For 18 crystals that contain sodium, the table gives the band gaps. These are calculated values, obtained with PBE+D3(BJ) in Quantum ESPRESSO 7.5. The crystal structures used here had been relaxed beforehand with PBE. The mean atomic mass is not a result of the calculations. It follows directly from the formula of each crystal.

| crystal | mean atomic mass (u) | band gap (eV) |
|---|---|---|
| NaPH6 (R-3m) | 7.50 | 0.42 |
| Na3AsP2H18 (P-3m1) | 9.33 | 0.00 |
| NaHO (P2_1/m) | 13.33 | 2.88 |
| Na4B2O5 (C2/c) | 17.60 | 3.70 |
| NaO3 (I4/mcm) | 17.75 | 0.00 |
| Na2O (Pnma) | 20.66 | 1.77 |
| NaS (zinc blende) | 27.52 | 0.00 |
| NaS (P6_3/mmc) | 27.52 | 1.23 |
| NaS (NiAs type) | 27.52 | 0.00 |
| Na3BrCl2 (Immm) | 36.63 | 4.43 |
| Na2BrCl (P4/mmm) | 40.33 | 4.48 |
| NaLuO2 (I4_1/amd) | 57.49 | 4.28 |
| RbNaHI (P4mm) | 59.09 | 3.29 |
| Na3I2Br (P-3m1) | 67.11 | 3.35 |
| Na2BiSbSeS3 (Imm2) | 68.98 | 0.36 |
| NaAg4Br5 (C2/m) | 85.40 | 1.08 |
| NaAg4I5 (C2/m) | 108.90 | 1.27 |
| Na4Tl3Au (P-4m2) | 112.76 | 0.00 |

For these crystals, the band gap does not rise or fall in any regular way with the mean atomic mass. The mean atomic mass hardly differs between Na4B2O5 (17.60 u) and NaO3 (17.75 u). Their band gaps, however, are quite different, 3.70 eV against 0.00 eV. The 4 crystals that contain bromine have a mean band gap of 3.33 eV, the others one of 1.37 eV.